The table below lists the bulk modulus, density of states near the Fermi level, shear modulus and transverse speed of sound of 7 crystals that contain oxygen, calculated with PBE in VASP.

| crystal | structure | bulk modulus (GPa) | DOS within 0.2 eV of the Fermi level (states/eV per atom) | shear modulus (GPa) | transverse speed of sound (km/s) |
|---|---|---|---|---|---|
| ScInO3 | cubic perovskite | 124 | 0.5 | 38 | 2.73 |
| MoPbO3 | cubic perovskite | 187 | 0.4 | 48 | 2.32 |
| TaInO2 | P-6m2 | 97 | 0.3 | 54 | 2.39 |
| YTiO3 | cubic perovskite | 188 | 0.4 | 59 | 3.36 |
| CaCuO2 | P4/mmm | 120 | 0.2 | 62 | 3.65 |
| CaNbO3 | cubic perovskite | 178 | 0.2 | 64 | 3.73 |
| YO | rock salt | 138 | 0.4 | 79 | 3.56 |

- At the top of the range for transverse speed of sound is CaNbO3, with 3.73 km/s. At the bottom is MoPbO3, with 2.32 km/s.
- There is a general tendency for the transverse speed of sound to rise with the shear modulus: a higher shear modulus mostly goes with a higher transverse speed of sound.
- The trend does not hold everywhere. Compare MoPbO3 and ScInO3, with a shear modulus of 48 GPa and 38 GPa respectively. Although MoPbO3 has the higher shear modulus, its transverse speed of sound of 2.32 km/s is lower than the 2.73 km/s found for ScInO3.